For this part of the work we calculated the band gaps on the k-point mesh of 20 crystals that contain fluorine, using r2SCAN as implemented in VASP 6.6.1, and the results are collected in the table below. Structural relaxation had already been carried out with PBE+U before these values were calculated. Zero stands for any gap under 0.1 eV. The column for mean atomic mass is derived from the formulas alone and required no calculation.

| crystal | mean atomic mass (u) | gap on the k-point mesh (eV) |
|---|---|---|
| Tl4NiF7 (F-43m) | 84.1 | 0.0 |
| K2CdCoF6 (C2) | 36.4 | 0.0 |
| FeCu2F5 (C2/c) | 34.7 | 0.0 |
| MnHg2F6 (P4_2/mnm) | 63.3 | 0.0 |
| Fe4OF7 (Pc) | 31.0 | 0.0 |
| LiMnPdF6 (P4_2nm) | 31.4 | 0.2 |
| CrCoCuF6 (P4_2nm) | 32.1 | 0.3 |
| Li2CrF6 (P4_2/mnm) | 20.0 | 0.5 |
| FeCoAgF6 (P4_2nm) | 37.4 | 0.8 |
| Na2CrPtF7 (Cc) | 38.7 | 0.8 |
| MnBi2O2F5 (P-1) | 60.0 | 0.9 |
| SrV2F10 (C2) | 29.2 | 0.9 |
| SrFeF4 (Cmc2_1) | 36.6 | 1.3 |
| Cs2ZrCo3F12 (R-3m) | 42.3 | 1.7 |
| NaMn3F7 (Imma) | 29.2 | 1.9 |
| KMnZn3F9 (P-6c2) | 32.9 | 2.0 |
| CrAgF4 (P2/c) | 39.3 | 2.1 |
| Ca2Mn2Ni5F18 (P-1) | 30.6 | 2.3 |
| BaCrAgF6 (P-31c) | 45.7 | 3.1 |
| Ba2Mn3F10 (C2/m) | 42.0 | 3.4 |

As far as this table shows, the band gap on the k-point mesh and the mean atomic mass vary independently of each other. The mean band gap on the k-point mesh of the 3 crystals that contain silver is 2.0 eV. The crystals that remain have a mean band gap on the k-point mesh of 1.0 eV.